# A table of point defects in crystals that contain fluorine with their change in volume per atom, distance to the site's neighbours, maximum atomic spin moment and gap between filled and empty levels

Here are 7 point defects in crystals that contain fluorine. For each one the table gives the change in volume per atom, distance to the site's neighbours, maximum atomic spin moment and gap between filled and empty levels. These are calculated values, from PBEsol runs in SIESTA.

```
crystal    crystal structure                                                              defect  change in volume (%)  mean distance to neighbours (Å)  max. spin moment of an atom (μB)  gap between filled and empty levels (eV)
PbF2                    R-3m                       25% Bi, −3% biaxial strain in the (111) plane                   1.6                             2.55                              0.56                                     0.000
CaF2                  I4/mmm                        25% O, −2% biaxial strain in the (001) plane                   3.3                             2.38                              0.86                                     0.000
Mg3ZnF8                 Pmmm                                          Ag-doped, cell of 36 atoms                   2.6                             2.19                              0.56                                     0.000
LiInTl2F6              Fm-3m                                          Sn-doped, cell of 40 atoms                   0.9                             2.17                              0.35                                     0.315
Li4NF                 I4_1/a                                           C-doped, cell of 48 atoms                   1.6                             2.16                              0.57                                     0.155
MgHgF4                  Cmmm  O-doped, −0.8% biaxial strain in the (100) plane, cell of 24 atoms                   0.5                             2.09                              0.63                                     0.024
MgF2                  rutile                    6.25% O, −2.4% biaxial strain in the (001) plane                   0.3                             2.02                              0.86                                     1.221
```

Here gap between filled and empty levels and distance to the site's neighbours mostly move in opposite directions. A larger gap between filled and empty levels usually comes with a smaller distance to the site's neighbours. Compare Sn-doped LiInTl2F6 and O-doped MgHgF4. Sn-doped LiInTl2F6 has the larger gap between filled and empty levels, 0.315 eV against 0.024 eV. But its distance to the site's neighbours, 2.17 Å, is larger than the 2.09 Å of O-doped MgHgF4.